### Transverse speed of sound, elastic constant C12 and elastic constant C13 calculated for crystals that contain nitrogen

We report here the transverse speed of sound, elastic constant C12 and elastic constant C13 of 8 crystals that contain nitrogen, as calculated at the MACE-MPA-0 level in MACE 0.3.16.

```
crystal     structure  transverse speed of sound (km/s)  C12 (GPa)  C13 (GPa)
TiCr3Mo4N8       P3m1                             4.659      232.4     235.62
Hf2MoN3        I4/mmm                             3.023      265.8     192.52
Zr2Ta3C2N3       I4mm                             3.129      282.0     171.44
HfTiCN         P4/mmm                             4.494      177.2     114.08
Hf2CN4          P-3m1                             2.173      140.9     104.51
La2Si3N4O3    P-42_1m                             4.061      110.4     100.66
Ta5Cr5N12        P321                             2.594      141.7      84.04
MgGeAsN          P3m1                             2.935       65.8      36.67
```

Crystals with a higher elastic constant C13 generally have a higher elastic constant C12 as well. This tendency is not without exceptions. TiCr3Mo4N8 has a higher elastic constant C13 than Zr2Ta3C2N3 (235.62 GPa against 171.44 GPa), yet its elastic constant C12 is lower (232.4 GPa against 282.0 GPa). The highest elastic constant C12 in the table is that of Zr2Ta3C2N3 (282.0 GPa), and the lowest is that of MgGeAsN (65.8 GPa).